**Point defects in crystals that contain aluminium: maximum gap near the Fermi level and maximum atomic spin moment**

Listed below are 8 point defects in crystals that contain aluminium. Their maximum gap near the Fermi level and maximum atomic spin moment were calculated in VASP with HSE06. Structures were relaxed beforehand with PBE+D3(BJ).

```
crystal     crystal structure                                                                 defect  max. gap near the Fermi level (eV)  max. spin moment of an atom (μB)
Al2SeS                  P-6m2                                     Al-on-S antisite, cell of 72 atoms                                0.54                              0.06
Al4TeSeS2                P3m1                             Al vacancy (site 2 of 4), cell of 31 atoms                                0.81                              0.10
Al2Se2BrCl               Pmm2    Te-doped, −1.2% biaxial strain in the (001) plane, cell of 24 atoms                                1.23                              0.48
AlBPN                   P-6m2  P vacancy, +1.5% biaxial strain in the (0001) plane, cell of 47 atoms                                1.35                              0.40
Al4SeS3                  P3m1                                             Cd-doped, cell of 32 atoms                                1.37                              0.10
Al4Se3S                  P3m1                                             Zn-doped, cell of 32 atoms                                1.38                              0.08
Al2TeSe                   R3m                                      Li interstitial, cell of 29 atoms                                1.38                              0.02
MgAl2SiO6               P-3m1                                           Mg vacancy, cell of 39 atoms                                1.43                              0.31
```

- Maximum gap near the Fermi level ranges from 0.54 eV for the Al-on-S antisite in Al2SeS to 1.43 eV for the Mg vacancy in MgAl2SiO6.
- Between maximum atomic spin moment and maximum gap near the Fermi level there is no clear trend in these data.
- Averaged over the 4 crystals that contain sulfur, maximum gap near the Fermi level is 1.02 eV. The remaining crystals average 1.35 eV.